# Calculated band gaps of crystals of three elements

Calculated with HSEsol in VASP 6.6.1, the band gaps of 16 crystals of three elements are set out below. All crystal structures were relaxed beforehand with PBE+D3(BJ). The column of mean atomic mass follows directly from each formula rather than from the calculations.

```
crystal           band gap (eV)  mean atomic mass (u)
TaVTe4 (P2/m)              0.00                 123.7
Bi2Te2O (P4/nmm)           1.04                 137.8
BiTeI (P3m1)               1.52                 154.5
CdHgBr4 (P-4m2)            2.72                 105.4
NdIO (P4/nmm)              3.71                  95.7
W3MoS8 (Pm)                0.00                  75.3
Sn2SeS3 (P2_1/m)           1.48                  68.8
CaCdI4 (C2/m)              3.23                 110.0
SiPbP2 (P3m1)              0.69                  74.3
HfSnS4 (P-3m1)             1.64                  70.9
AlBAs2 (P-6m2)             0.00                  46.9
HfTiS4 (P2/m)              0.74                  59.1
Hf3Se2S4 (P-3m1)           0.72                  91.3
VOF3 (P4_1)                4.95                  24.8
VAsBr (P3m1)               0.00                  68.6
Hg6Si2O7 (C2/m)            2.12                  91.4
```

The mean band gap is 2.96 eV for the 4 crystals that contain oxygen and 1.06 eV for the remainder. Judged from this table, band gap and mean atomic mass are not related in any obvious manner.